Young's modulus, elastic constant C33, volume per atom and elastic constant C13 calculated for crystals that contain gallium

For this part of the report, 13 crystals that contain gallium were calculated with PET-OMAD-S+D3(BJ) in UPET, and their Young's modulus, elastic constant C33, volume per atom and elastic constant C13 are given in the table.

```json
[
  {"crystal": "YAl2GaN4", "structure": "P-42m", "Young's modulus (GPa)": 122.68, "C33 (GPa)": 219.81, "volume per atom (Å³)": 12.164, "C13 (GPa)": 147.0},
  {"crystal": "Y2GaInN4", "structure": "P-42m", "Young's modulus (GPa)": 106.76, "C33 (GPa)": 167.96, "volume per atom (Å³)": 15.195, "C13 (GPa)": 106.8},
  {"crystal": "YGaIn4N6", "structure": "P-3m1", "Young's modulus (GPa)": 225.56, "C33 (GPa)": 335.21, "volume per atom (Å³)": 12.071, "C13 (GPa)": 103.7},
  {"crystal": "GaInN2", "structure": "R-3m", "Young's modulus (GPa)": 270.33, "C33 (GPa)": 400.27, "volume per atom (Å³)": 10.770, "C13 (GPa)": 103.3},
  {"crystal": "YScGaN3", "structure": "P3m1", "Young's modulus (GPa)": 229.82, "C33 (GPa)": 372.44, "volume per atom (Å³)": 11.298, "C13 (GPa)": 99.3},
  {"crystal": "AlGa2N3", "structure": "P3m1", "Young's modulus (GPa)": 265.64, "C33 (GPa)": 392.21, "volume per atom (Å³)": 10.893, "C13 (GPa)": 92.6},
  {"crystal": "Al2GaSbAs2", "structure": "I-4m2", "Young's modulus (GPa)": 82.84, "C33 (GPa)": 93.35, "volume per atom (Å³)": 24.068, "C13 (GPa)": 50.7},
  {"crystal": "Ga5In2P7", "structure": "R3m", "Young's modulus (GPa)": 98.82, "C33 (GPa)": 155.62, "volume per atom (Å³)": 20.983, "C13 (GPa)": 44.5},
  {"crystal": "Ga3In2P5", "structure": "R3m", "Young's modulus (GPa)": 94.54, "C33 (GPa)": 150.58, "volume per atom (Å³)": 21.576, "C13 (GPa)": 44.4},
  {"crystal": "AlGa5As4P2", "structure": "R3", "Young's modulus (GPa)": 100.11, "C33 (GPa)": 157.29, "volume per atom (Å³)": 21.181, "C13 (GPa)": 35.3},
  {"crystal": "Al2Ga5InS8", "structure": "P3m1", "Young's modulus (GPa)": 58.70, "C33 (GPa)": 53.74, "volume per atom (Å³)": 20.753, "C13 (GPa)": 16.0},
  {"crystal": "Al2Ga2Te2SeS", "structure": "P3m1", "Young's modulus (GPa)": 48.84, "C33 (GPa)": 56.22, "volume per atom (Å³)": 25.120, "C13 (GPa)": 15.3},
  {"crystal": "AlGa3B4P4N4", "structure": "P-6m2", "Young's modulus (GPa)": 139.60, "C33 (GPa)": 75.45, "volume per atom (Å³)": 13.957, "C13 (GPa)": 13.3}
]
```

Crystals with a higher Young's modulus tended to have a smaller volume per atom. Ga3In2P5 and Al2Ga5InS8 went against this. With 94.54 GPa, Ga3In2P5 had a higher Young's modulus than Al2Ga5InS8, which had 58.70 GPa. Even so, the volume per atom of Ga3In2P5, 21.576 Å³, was larger than that of Al2Ga5InS8, 20.753 Å³.